The workflow computed density of states near the Fermi level, volume per atom, maximum zone-centre phonon frequency without LO shift and minimum optical phonon frequency for 9 crystals of two elements. It used PBE as the method and VASP as the program. The results are collected in the following table.

```
crystal               DOS within 0.2 eV of the Fermi level (states/eV per atom)  volume per atom (Å³)  max. phonon at Γ, no LO shift (cm⁻¹)  min. optical phonon at Γ (cm⁻¹)
CdSb4 (P2_1/c)                                                            0.087                  34.0                                168.61                               14
Ga2Pt (antifluorite)                                                      0.425                  18.1                                161.80                              154
ZrNi2 (cubic Laves)                                                       1.048                  14.1                                322.78                               91
HfGe (P-3m1)                                                              0.585                  20.5                                237.52                               86
Sr3Cd (Fm-3m)                                                             0.986                  41.7                                111.06                               28
Ti3Ir (Pm-3n)                                                             1.395                  15.7                                321.04                              100
AlPt3 (Cu3Au type)                                                        0.699                  15.0                                206.31                               94
Pd2Pt (I4/mmm)                                                            2.102                  15.4                                188.04                              110
HfIr3 (Cu3Au type)                                                        0.711                  15.6                                169.98                              128
```

Sorting by maximum zone-centre phonon frequency without LO shift gives a rough picture of the volume per atom. Crystals with a higher maximum zone-centre phonon frequency without LO shift mostly have a smaller volume per atom. HfGe and HfIr3 are an example of an exception. Although the maximum zone-centre phonon frequency without LO shift of HfGe is higher, at 237.52 cm⁻¹ against 169.98 cm⁻¹, its volume per atom is larger, at 20.5 Å³ against 15.6 Å³. Of all crystals in the table, Sr3Cd has the largest volume per atom, with 41.7 Å³. ZrNi2 has the smallest, with 14.1 Å³. CdSb4 and HfIr3 have nearly the same maximum zone-centre phonon frequency without LO shift, 168.61 cm⁻¹ and 169.98 cm⁻¹. Their volume per atom differs clearly, with 34.0 Å³ for CdSb4 and 15.6 Å³ for HfIr3.